Comparing crystals of space group R3m that contain bromine by lattice parameter c and volume per atom

None of the numbers below were measured. The lattice parameter c and volume per atom of these 14 crystals of space group R3m that contain bromine were calculated with LDA in SIESTA.

| crystal | c (Å) | volume per atom (Å³) |
|---|---|---|
| Hf2BrN2Cl | 27.716 | 16.741 |
| Zr2BrN2Cl | 27.890 | 17.287 |
| MgHgAsBr | 20.351 | 28.383 |
| Zn2AsBr | 19.769 | 23.806 |
| Zn2SbBr | 19.953 | 27.364 |
| Mg2AsBr | 20.106 | 27.717 |
| MgHgPBr | 20.510 | 26.984 |
| Mg2PBr | 20.254 | 26.411 |
| Mg2SbBr | 19.631 | 31.350 |
| Mg2BiBr | 19.177 | 32.157 |
| Zn2BiBr | 19.972 | 28.982 |
| Na2Li2AsBr | 23.429 | 23.865 |
| Ti2BrN2Cl | 27.081 | 14.746 |
| Zn2PBr | 19.773 | 22.172 |

No crystal in the table exceeds the lattice parameter c of Zr2BrN2Cl, at 27.890 Å, and none falls below that of Mg2BiBr, at 19.177 Å. Here lattice parameter c and volume per atom pull in opposite directions. Where the lattice parameter c is larger, the volume per atom is usually smaller. Compare MgHgAsBr with Zn2AsBr. MgHgAsBr has a larger lattice parameter c, 20.351 Å against 19.769 Å, and still its volume per atom, at 28.383 Å³, is larger than that of Zn2AsBr, at 23.806 Å³. The series Mg2PBr 20.254 Å, Mg2AsBr 20.106 Å, Mg2SbBr 19.631 Å, Mg2BiBr 19.177 Å changes just one element, moving down a group, and the lattice parameter c decreases at every step. Although the lattice parameter c of Zn2AsBr (19.769 Å) is close to that of Mg2SbBr (19.631 Å), the two differ clearly in volume per atom: 23.806 Å³ for Zn2AsBr, 31.350 Å³ for Mg2SbBr. LDA usually gives volumes slightly smaller than measured ones, and therefore densities that are slightly too high. Whether all of these crystals can be made remains an open question that calculations of this kind do not answer, and some exist only on paper.